The Poisson's ratio, minimum optical phonon frequency and elastic constant C11 in this table belong to 9 crystals that contain tantalum and result from calculations with PET-OMAD-S in UPET.

| crystal | structure | Poisson's ratio | min. optical phonon at Γ (cm⁻¹) | C11 (GPa) |
|---|---|---|---|---|
| TaSi2 | I4/mmm | 0.2471 | 263.08 | 238.9 |
| CaTa2O6 | P-31m | 0.2947 | 26.72 | 261.0 |
| TaWMoP3 | P-6 | 0.2766 | 143.33 | 293.8 |
| TaNb3Si2C6 | P3m1 | 0.3464 | 44.46 | 315.7 |
| TaCo2Rh | P4/mmm | 0.2573 | 138.48 | 383.3 |
| TaIr | P4/mmm | 0.3295 | 132.00 | 447.6 |
| ZrTaNb2N4 | P-6m2 | 0.2654 | 104.74 | 483.9 |
| TaVWC3 | P3m1 | 0.2911 | 85.23 | 515.0 |
| Ta2MoN3 | P-6m2 | 0.2635 | 113.80 | 550.7 |

TaNb3Si2C6 has the highest Poisson's ratio in the table, 0.3464, and TaSi2 has the lowest, 0.2471. In general, a higher minimum optical phonon frequency goes with a lower Poisson's ratio in this table. TaWMoP3 and Ta2MoN3 go against the tendency. The minimum optical phonon frequency of TaWMoP3 is higher (143.33 cm⁻¹, compared with 113.80 cm⁻¹), and still its Poisson's ratio is higher: 0.2766 compared with 0.2635.